**Data on density and volume per atom for crystals of space group P2_13**

Covered here: 11 crystals of space group P2_13, each with its density and volume per atom as calculated by r2SCAN in the unnamed code.

```json
[
  {"crystal": "GaPt", "density (g/cm³)": 14.769, "volume per atom (Å³)": 14.886},
  {"crystal": "NiSbS", "density (g/cm³)": 6.757, "volume per atom (Å³)": 17.408},
  {"crystal": "AlCo", "density (g/cm³)": 6.066, "volume per atom (Å³)": 11.759},
  {"crystal": "FeGe", "density (g/cm³)": 8.114, "volume per atom (Å³)": 13.146},
  {"crystal": "LaRhSi", "density (g/cm³)": 6.863, "volume per atom (Å³)": 21.767},
  {"crystal": "RuGe", "density (g/cm³)": 10.088, "volume per atom (Å³)": 14.296},
  {"crystal": "RhSi", "density (g/cm³)": 8.476, "volume per atom (Å³)": 12.832},
  {"crystal": "CoSi", "density (g/cm³)": 6.864, "volume per atom (Å³)": 10.526},
  {"crystal": "RhGe", "density (g/cm³)": 9.875, "volume per atom (Å³)": 14.759},
  {"crystal": "PtGe", "density (g/cm³)": 13.479, "volume per atom (Å³)": 16.490},
  {"crystal": "TaGe", "density (g/cm³)": 12.632, "volume per atom (Å³)": 16.667}
]
```

No clear relation between volume per atom and density appears in this table. Dividing mean atomic mass by volume per atom gives density. The factor 1.6605 converts u per Å³ into g/cm³. GaPt and RhGe have nearly the same volume per atom (14.886 Å³ and 14.759 Å³) but clearly different density: 14.769 g/cm³ against 9.875 g/cm³.